For 12 crystals of space group Pmmn that contain oxygen, the band gap, mean nearest-neighbour distance and effective electron mass were calculated with PBEsol. The calculations were performed with VASP 6.6.1, and the results are collected in the table.

```
crystal	band gap (eV)	mean nearest-neighbour distance (Å)	electron mass (mₑ)
HfGeO4	1.177	1.937	0.266
LiTa3O8	3.017	1.866	1.017
Mg2Zn2OF6	3.678	1.976	0.446
HfTiO4	2.247	1.975	0.918
MgSnO2	1.605	2.148	0.496
KTa3O8	3.134	1.934	1.043
RbNaO2	1.748	2.056	0.927
MgCdO2	1.044	2.146	0.212
NaTa3O8	3.118	1.904	1.051
Ta3CuO8	0.394	1.882	1.386
Ca2Mg2OF6	4.619	2.079	0.505
CaZnO2	2.401	2.167	0.306
```

With 2.167 Å, CaZnO2 has the largest mean nearest-neighbour distance of all crystals in the table, whereas the mean nearest-neighbour distance of LiTa3O8 is smallest, at 1.866 Å. In general, a larger mean nearest-neighbour distance is accompanied by a smaller effective electron mass. One deviation from the trend is found when Ca2Mg2OF6 is compared with HfGeO4: with a larger mean nearest-neighbour distance (2.079 Å against 1.937 Å), Ca2Mg2OF6 nevertheless has an effective electron mass that is larger (0.505 mₑ against 0.266 mₑ). A similar mean nearest-neighbour distance does not imply a similar effective electron mass, as the comparison of Mg2Zn2OF6 (1.976 Å, 0.446 mₑ) with HfTiO4 (1.975 Å, 0.918 mₑ) shows. Descending the group in the series LiTa3O8 1.866 Å, NaTa3O8 1.904 Å, KTa3O8 1.934 Å leads to a higher mean nearest-neighbour distance at every step.